We calculated band gaps for 9 crystals that contain magnesium. The runs used PBEsol in FLEUR MaX-R8.1. Results are in the table. The crystal structures were relaxed beforehand with r2SCAN. Mean atomic mass is included for reference. It is derived from the formula alone.

```
crystal,structure,mean atomic mass (u),band gap (eV)
Mg3ZnO4,P4/mmm,25.3,2.611
MgZn3O4,Cc,35.6,1.292
SrMgO2,P4/mmm,36.0,1.802
Mg2Sc6O,Fm-3m,37.1,0.000
Mg4CBr4,I4/mmm,47.6,0.903
MgGaNi2,Heusler,52.9,0.000
MgHfN2,I4_1/amd,57.7,0.644
MgZnCu6,P4/mmm,58.9,0.000
MgTe,rock salt,76.0,0.434
```

In most cases, a larger band gap goes with a lower mean atomic mass. MgHfN2 and Mg2Sc6O do not fit. With 0.644 eV against 0.000 eV, MgHfN2 has the larger band gap. Its mean atomic mass, 57.7 u, is nonetheless higher than that of Mg2Sc6O, 37.1 u. MgTe and MgGaNi2 are another exception. MgTe has the larger band gap (0.434 eV against 0.000 eV), but its mean atomic mass is higher (76.0 u against 52.9 u). The 4 crystals that contain oxygen have a mean band gap of 1.426 eV. The others average 0.396 eV. Measured band gaps are usually larger than those calculated with PBEsol.